### Table of band gap and effective electron mass for crystals of four elements

For 7 crystals of four elements, the band gap and effective electron mass were calculated with WC using SIESTA 5.4.2. The values are given below. Structural relaxation was done separately with PBEsol, and the relaxed structures were used as input. The column with the mean atomic mass is derived from the formula, not from the calculated results.

```
crystal             band gap (eV)  electron mass (mₑ)  mean atomic mass (u)
Na4TiSnO6 (C2)              2.974                0.73                  29.5
Na3AlSeC (Ima2)             0.512                0.17                  31.2
AlGa4AsP4 (R3m)             1.278                0.38                  50.5
Sr2ZrHfO6 (P4/mmm)          3.401                0.47                  54.1
Sr3HfSnO7 (I4mm)            2.900                0.44                  56.0
BaSrHf2O6 (Amm2)            3.551                0.45                  67.8
ZrHfPb2O6 (P4mm)            2.120                0.32                  78.0
```

The largest band gap in the table is found for BaSrHf2O6 (3.551 eV), and the smallest band gap for Na3AlSeC (0.512 eV). On the whole, band gap increases along with effective electron mass: where the effective electron mass is larger, the band gap is usually larger too. Exceptions exist, such as Na4TiSnO6 compared with BaSrHf2O6. The effective electron mass of Na4TiSnO6 (0.73 mₑ) is larger than that of BaSrHf2O6 (0.45 mₑ), but its band gap (2.974 eV) is smaller than 3.551 eV. The 3 crystals that contain strontium have a mean band gap of 3.284 eV. For the remaining crystals it is 1.721 eV.